## A computational survey of linear thermal expansion coefficient at 300 K and band gap in crystals that contain strontium

Using PBEsol within VASP, we calculated the linear thermal expansion coefficient at 300 K and band gap of 9 crystals that contain strontium. The results are collected in the table.

| crystal | linear thermal expansion at 300 K (×10⁻⁶/K) | band gap (eV) |
|---|---|---|
| SrTl (CsCl type) | 20.9 | 0.000 |
| Ba3Sr (Fm-3m) | 19.9 | 0.000 |
| SrAg2Ge2 (I4/mmm) | 17.5 | 0.000 |
| Sr3Ca (Cu3Au type) | 21.3 | 0.000 |
| SrAg (P4/mmm) | 23.7 | 0.000 |
| BaSr3Te4 (Pm-3m) | 15.2 | 1.512 |
| Sr3CaBr2N2 (Pm) | 16.7 | 1.872 |
| SrCa3Br2N2 (Pm) | 16.5 | 2.108 |
| SrSb2O6 (P-31m) | 6.1 | 2.908 |

With some exceptions, the crystals with a larger band gap show a smaller linear thermal expansion coefficient at 300 K. This tendency is not without exceptions. Although Sr3CaBr2N2 has the larger band gap (1.872 eV against 1.512 eV for BaSr3Te4), its linear thermal expansion coefficient at 300 K of 16.7 ×10⁻⁶/K is larger than that of BaSr3Te4, 15.2 ×10⁻⁶/K. Of all entries, SrAg shows the largest linear thermal expansion coefficient at 300 K, 23.7 ×10⁻⁶/K, whereas the linear thermal expansion coefficient at 300 K of SrSb2O6, 6.1 ×10⁻⁶/K, is the smallest.